### A table of volume per atom, Fermi velocity and formation energy for crystals that contain phosphorus

Here are 17 crystals that contain phosphorus, each with its volume per atom, Fermi velocity and formation energy as calculated with PBE in VASP. Some of these crystals exist only on paper. Whether the others can all be made is not something these calculations show.

\begin{tabular}{lrrr}
\hline
crystal & volume per atom (Å³) & mean Fermi velocity (×10⁵ m/s) & formation energy (eV/atom) \\
\hline
CrP (WC type) & 12.3 & 3.683 & -0.52 \\
VCrP2 (Imm2) & 12.8 & 2.831 & -0.67 \\
VMoP2 (Imm2) & 13.9 & 3.598 & -0.76 \\
Rh2P (antifluorite) & 14.2 & 8.510 & -0.76 \\
WP (WC type) & 14.7 & 6.590 & -0.41 \\
TaP (NiAs type) & 15.8 & 3.739 & -0.86 \\
HfMoP2 (Imm2) & 16.1 & 2.949 & -0.94 \\
TaWPC (P3m1) & 16.2 & 2.677 & 0.13 \\
LuAuPF (R3m) & 17.2 & 3.285 & -1.60 \\
In2PN (P4/mmm) & 17.4 & 4.683 & 0.44 \\
Ag2P (P6/mmm) & 17.8 & 7.478 & 0.42 \\
CdRuP2 (R3m) & 21.2 & 3.525 & 0.06 \\
ZnGeSbP (Pmm2) & 24.9 & 3.596 & -0.04 \\
Hg2PF (R3m) & 24.9 & 4.831 & -0.39 \\
Cd2PI (R-3m) & 26.3 & 5.097 & -0.19 \\
MgCuPI (Pmm2) & 26.5 & 3.202 & -0.29 \\
AlSbAsP (Pmm2) & 26.9 & 5.621 & 0.01 \\
\hline
\end{tabular}

Sorting by formation energy leaves the Fermi velocity scattered without a visible pattern. By Fermi velocity, Rh2P comes out on top with 8.510 ×10⁵ m/s and TaWPC at the bottom with 2.677 ×10⁵ m/s.